**Results for crystals of space group R3m: density and volume per atom**

Here the calculated density and volume per atom are shown for 9 crystals of space group R3m. The values come from PBE+D3(BJ) calculations carried out in CP2K. No calculation is involved in the mean atomic mass, which is obtained from the formula.

| crystal | mean atomic mass (u) | density (g/cm³) | volume per atom (Å³) |
|---|---|---|---|
| BiSb | 165.37 | 8.34 | 32.928 |
| Hg2PF | 112.79 | 7.83 | 23.928 |
| In5Sb2As2P | 99.84 | 5.39 | 30.757 |
| La4Te3S3 | 103.46 | 5.27 | 32.590 |
| In7As2P5 | 79.18 | 4.93 | 26.640 |
| Ga3Sb2As4P | 78.34 | 4.92 | 26.445 |
| Si5C3 | 22.06 | 3.25 | 11.271 |
| Al2CO | 20.49 | 3.00 | 11.342 |
| AlBP2 | 24.93 | 2.64 | 15.679 |

The two ends of the volume per atom column are BiSb, whose value of 32.928 Å³ is the largest, and Si5C3, whose value of 11.271 Å³ is the smallest. As a general tendency, the volume per atom and the mean atomic mass rise together: crystals whose volume per atom is larger usually have a higher mean atomic mass. Hg2PF and In5Sb2As2P are one counterexample. The volume per atom of In5Sb2As2P (30.757 Å³) is larger than that of Hg2PF (23.928 Å³), but the mean atomic mass of In5Sb2As2P (99.84 u) is lower than that of Hg2PF (112.79 u). Among the crystals, 3 contain antimony. Their mean volume per atom is 30.043 Å³, compared with 20.242 Å³ for the remaining ones. Although BiSb and La4Te3S3 are close in volume per atom (32.928 Å³ and 32.590 Å³), their mean atomic mass is clearly not the same, at 165.37 u for BiSb and 103.46 u for La4Te3S3.